Crystals of space group Amm2: effective electron mass, formation energy, density and band gap

Calculated here with r2SCAN+rVV10 in VASP 6.6.1: effective electron mass, formation energy, density and band gap of 14 crystals of space group Amm2, one row per crystal.

| crystal | electron mass (mₑ) | formation energy (eV/atom) | density (g/cm³) | band gap (eV) |
|---|---|---|---|---|
| Sn2SeS | 0.19 | −0.49 | 5.733 | 0.35 |
| SnPbTe2 | 0.19 | −0.35 | 7.353 | 0.36 |
| Ge2SeS | 0.26 | −0.20 | 4.982 | 0.54 |
| GaB5P3N3 | 0.23 | −0.15 | 2.720 | 0.79 |
| SnPbSeS | 0.21 | −0.56 | 6.901 | 0.80 |
| Al2B4As3N3 | 0.60 | −0.15 | 3.317 | 0.81 |
| InBAsN | 0.25 | −0.19 | 4.598 | 1.23 |
| AlBAsN | 0.52 | −0.65 | 3.257 | 1.61 |
| NaTa2AgO6 | 0.42 | −2.61 | 7.953 | 2.62 |
| RbNaTa2O6 | 0.42 | −2.93 | 7.438 | 2.63 |
| Ga2BN3 | 0.41 | −0.63 | 4.615 | 2.79 |
| CsNaTa2O6 | 0.51 | −2.84 | 7.757 | 2.82 |
| Al3B5N8 | 0.52 | −1.06 | 2.362 | 2.98 |
| GaB2N3 | 0.56 | −0.98 | 3.657 | 3.76 |

There is a general tendency for a larger effective electron mass to come with a larger band gap. Compared with Ga2BN3, Al2B4As3N3 has a larger effective electron mass, 0.60 mₑ against 0.41 mₑ, and nevertheless a smaller band gap, 0.81 eV against 2.79 eV.